Computed density and density of states near the Fermi level of selected crystals that contain iodine

This file covers 13 crystals that contain iodine. Their density and density of states near the Fermi level are results of calculations with r2SCAN+D3(BJ) in VASP 6.6.1, not measured values.

\begin{tabular}{lrrr}
\hline
crystal & structure & density (g/cm³) & DOS within 0.2 eV of the Fermi level (states/eV per atom) \\
\hline
TiSiP2I2 & Pm & 4.11 & 0.2 \\
Cu2SeI2 & Pmmm & 5.03 & 0.9 \\
Zr2P3I3 & Pm & 5.09 & 0.2 \\
PbI4 & P-43m & 5.29 & 0.7 \\
BiI & zinc blende & 5.39 & 1.2 \\
NbAlAs2I2 & P2/m & 5.48 & 0.5 \\
LaI2 & I4/mmm & 5.99 & 0.4 \\
Hf2P3I3 & Pm & 6.46 & 0.2 \\
MoPI & P6\_3mc & 6.76 & 0.3 \\
BiI2 & I4/mmm & 7.36 & 0.6 \\
BiI & rock salt & 7.54 & 0.8 \\
BiI & CsCl type & 8.65 & 0.8 \\
InAuIN & R3m & 8.79 & 0.2 \\
\hline
\end{tabular}

The density does not follow the density of states near the Fermi level in any evident way within this set. Separating the 4 crystals that contain phosphorus from the others gives mean values of the density of states near the Fermi level of 0.2 states/eV per atom and 0.7 states/eV per atom, respectively.